# Calculated work function and density of states near the Fermi level for films with (0001) faces

The table below lists the work function and density of states near the Fermi level of 19 films with (0001) faces, all of which I calculated with PBE in CP2K. Before these calculations I relaxed the crystal structures with a different method, PBEsol.

```
crystal          crystal structure                     film  work function (eV)  DOS within 0.2 eV of the Fermi level (states/eV per atom)
Ti3Pb(0001)               P6_3/mmc                    7.1 Å                4.23                                                      1.961
Ti(0001)                         –   9 Å, Ti at the surface                4.51                                                      1.667
Zr3Ti2(0001)                     –  13 Å, Ti at the surface                3.92                                                      1.321
Ru3Mo(0001)               P6_3/mmc                    4.3 Å                4.81                                                      1.127
TiAg(0001)                       –   9 Å, Ag at the surface                3.87                                                      1.062
Ru(0001)                         –  13 Å, Ru at the surface                5.13                                                      0.970
VSi2(0001)                  P6_222                   10.5 Å                4.37                                                      0.888
HfSn2(0001)                 P6_222                    7.6 Å                4.12                                                      0.811
W2Mo5(0001)                   R-3m                   12.7 Å                4.05                                                      0.784
Fe3Sn(0001)                      –   8 Å, Sn at the surface                4.51                                                      0.770
NbSi2(0001)                      –   9 Å, Nb at the surface                4.08                                                      0.768
WPb2(0001)                  P6_222                   12.6 Å                4.16                                                      0.695
Pt2Bi3Sb(0001)                 R-3                   11.9 Å                4.08                                                      0.599
TaGe2(0001)                 P6_222                   17.9 Å                4.50                                                      0.573
CuS(0001)                 P6_3/mmc                    5.4 Å                4.60                                                      0.541
Ga4In2Au3(0001)              P-3m1                   10.8 Å                3.95                                                      0.361
CdAg3(0001)               P6_3/mmc                    7.1 Å                4.34                                                      0.322
Cu3Sn(0001)               P6_3/mmc                    8.5 Å                4.48                                                      0.282
Zn(0001)                       hcp                   20.9 Å                4.18                                                      0.187
```

Knowing the work function of a crystal in this table tells little about its density of states near the Fermi level.